Volume per atom, formation energy and minimum direct gap for a set of crystals that contain silicon

In this exercise we examine 9 crystals that contain silicon. The table reports their volume per atom, formation energy and minimum direct gap, each calculated with PBE+D3 as implemented in GPAW.

```
crystal	structure	volume per atom (Å³)	formation energy (eV/atom)	minimum direct gap (eV)
SiP2O7	P6_3/m	11.90	-2.250	5.750
SiS2	I-42d	22.05	-0.721	3.163
SiS2	Ibam	24.97	-0.734	3.021
SiAs2O7	P6_3/m	13.27	-1.493	3.002
Si4SnC5	I-4	11.40	-0.028	2.139
SiS2	CdI2 type	18.35	-0.655	1.949
MgSiN2	R3m	10.92	-0.883	1.558
ZnSiN2	P3m1	10.61	-0.496	0.694
ZnSiN2	R3m	10.62	-0.510	0.662
```

The volume per atom is largest for SiS2 (Ibam), which reaches 24.97 Å³, and smallest for ZnSiN2 (P3m1), which has 10.61 Å³. On the whole, crystals with a larger volume per atom also have a larger minimum direct gap. Consider, as a counterexample, SiS2 (Ibam) and SiP2O7. The volume per atom is 24.97 Å³ for SiS2 (Ibam) and 11.90 Å³ for SiP2O7, whereas the minimum direct gap is 3.021 eV and 5.750 eV, so the minimum direct gap of SiS2 (Ibam) is smaller despite its larger volume per atom. The 3 crystals that contain sulfur have a mean volume per atom of 21.79 Å³, the others one of 11.45 Å³.